## Crystals that contain iridium: calculated mean nearest-neighbour distance, longitudinal speed of sound, transverse speed of sound and shear modulus

Calculations were carried out with MACE at the MACE-MPA-0 level for 15 crystals that contain iridium. The mean nearest-neighbour distance, longitudinal speed of sound, transverse speed of sound and shear modulus obtained are listed below.

```json
[
  {"crystal": "PtIrSiGe", "structure": "Pm", "mean nearest-neighbour distance (Å)": 2.449, "longitudinal speed of sound (km/s)": 4.700, "transverse speed of sound (km/s)": 2.366, "shear modulus (GPa)": 73},
  {"crystal": "CuIr", "structure": "P-3m1", "mean nearest-neighbour distance (Å)": 2.615, "longitudinal speed of sound (km/s)": 4.732, "transverse speed of sound (km/s)": 2.415, "shear modulus (GPa)": 92},
  {"crystal": "BaSrIrO4", "structure": "I4mm", "mean nearest-neighbour distance (Å)": 2.190, "longitudinal speed of sound (km/s)": 4.824, "transverse speed of sound (km/s)": 2.493, "shear modulus (GPa)": 47},
  {"crystal": "VIrSi2", "structure": "Pmc2_1", "mean nearest-neighbour distance (Å)": 2.347, "longitudinal speed of sound (km/s)": 4.865, "transverse speed of sound (km/s)": 1.980, "shear modulus (GPa)": 37},
  {"crystal": "LiAgIr2O6", "structure": "R3", "mean nearest-neighbour distance (Å)": 2.005, "longitudinal speed of sound (km/s)": 5.072, "transverse speed of sound (km/s)": 2.446, "shear modulus (GPa)": 54},
  {"crystal": "TaAlIr2", "structure": "P4/mmm", "mean nearest-neighbour distance (Å)": 2.656, "longitudinal speed of sound (km/s)": 5.154, "transverse speed of sound (km/s)": 2.747, "shear modulus (GPa)": 125},
  {"crystal": "PtIrSi2", "structure": "Pmn2_1", "mean nearest-neighbour distance (Å)": 2.426, "longitudinal speed of sound (km/s)": 5.175, "transverse speed of sound (km/s)": 2.680, "shear modulus (GPa)": 89},
  {"crystal": "Fe3Ni4Ir2", "structure": "Fmm2", "mean nearest-neighbour distance (Å)": 2.536, "longitudinal speed of sound (km/s)": 5.322, "transverse speed of sound (km/s)": 2.817, "shear modulus (GPa)": 94},
  {"crystal": "NiIrSi2", "structure": "Pmc2_1", "mean nearest-neighbour distance (Å)": 2.333, "longitudinal speed of sound (km/s)": 5.395, "transverse speed of sound (km/s)": 2.809, "shear modulus (GPa)": 76},
  {"crystal": "Ir8Si7Ge", "structure": "R3", "mean nearest-neighbour distance (Å)": 2.479, "longitudinal speed of sound (km/s)": 5.452, "transverse speed of sound (km/s)": 2.738, "shear modulus (GPa)": 105},
  {"crystal": "Co2Ir", "structure": "P3m1", "mean nearest-neighbour distance (Å)": 2.520, "longitudinal speed of sound (km/s)": 5.599, "transverse speed of sound (km/s)": 3.054, "shear modulus (GPa)": 129},
  {"crystal": "Co3Ir2Ru", "structure": "P3m1", "mean nearest-neighbour distance (Å)": 2.535, "longitudinal speed of sound (km/s)": 5.657, "transverse speed of sound (km/s)": 3.055, "shear modulus (GPa)": 133},
  {"crystal": "Al3CoIr2", "structure": "P-3m1", "mean nearest-neighbour distance (Å)": 2.542, "longitudinal speed of sound (km/s)": 5.754, "transverse speed of sound (km/s)": 3.065, "shear modulus (GPa)": 104},
  {"crystal": "Ir2RuWO8", "structure": "Cmmm", "mean nearest-neighbour distance (Å)": 1.998, "longitudinal speed of sound (km/s)": 5.939, "transverse speed of sound (km/s)": 2.777, "shear modulus (GPa)": 75},
  {"crystal": "V2Ir3Ru3", "structure": "R-3m", "mean nearest-neighbour distance (Å)": 2.707, "longitudinal speed of sound (km/s)": 6.136, "transverse speed of sound (km/s)": 3.512, "shear modulus (GPa)": 179}
]
```

Of all entries, V2Ir3Ru3 has the highest shear modulus and VIrSi2 the lowest, with 179 GPa and 37 GPa respectively. A tendency is observed for the shear modulus to be higher where the transverse speed of sound is higher. A departure from this tendency is seen for Fe3Ni4Ir2 and TaAlIr2. Although the transverse speed of sound of Fe3Ni4Ir2 (2.817 km/s) is higher than that of TaAlIr2 (2.747 km/s), its shear modulus is lower, at 94 GPa against 125 GPa. An exception is likewise recorded for NiIrSi2 relative to Ir8Si7Ge. The higher transverse speed of sound belongs to NiIrSi2, at 2.809 km/s against 2.738 km/s, yet a shear modulus of 76 GPa is obtained for NiIrSi2, which is lower than the 105 GPa of Ir8Si7Ge.